Ran 12 crystals that contain phosphorus in UPET 0.3.1 with PET-OMat-S. The table lists the resulting formation energy, minimum optical phonon frequency and mean nearest-neighbour distance.

```
crystal               formation energy (eV/atom)  min. optical phonon at Γ (cm⁻¹)  mean nearest-neighbour distance (Å)
Al2B2PN3 (P3m1)                          -0.8012                            107.1                               1.7135
In2B2PN3 (P3m1)                           0.0314                           -219.7                               1.7718
Al2GaPN2 (P2_1)                          -0.7997                            139.8                               2.0016
AlGa5As2P4 (Cm)                          -0.4148                             62.7                               2.3984
In4SbP2N (Pmm2)                          -0.0244                             40.2                               2.4286
FeMoPbP (Pm)                              0.0636                             57.8                               2.4322
CeFeIrP2 (I-4m2)                         -0.9467                            110.5                               2.4734
NbAgP2 (R-3m)                            -0.1780                            -45.9                               2.6328
MgSnBiP (I2_12_12_1)                     -0.1139                             54.4                               2.6618
Hf3P4 (I-43d)                            -0.9978                             63.1                               2.6639
SrSn2P2 (P-3m1)                          -0.3318                             73.6                               2.7592
KMgP (P4/nmm)                            -0.6612                            103.1                               2.9051
```

As formation energy goes up, minimum optical phonon frequency mostly goes down. A few rows do not fit. Al2GaPN2 and Hf3P4 go against this. Formation energy: -0.7997 eV/atom for Al2GaPN2, -0.9978 eV/atom for Hf3P4. Minimum optical phonon frequency: 139.8 cm⁻¹ for Al2GaPN2, 63.1 cm⁻¹ for Hf3P4. So Al2GaPN2 has the higher formation energy but the higher minimum optical phonon frequency. The formation energy of FeMoPbP is the highest here, 0.0636 eV/atom. That of Hf3P4 is the lowest, -0.9978 eV/atom. A minus sign on a phonon frequency means the frequency is imaginary. In that case the structure is not stable in this form. Some of these crystals exist only on paper. Whether all of them can be made is not shown by these calculations.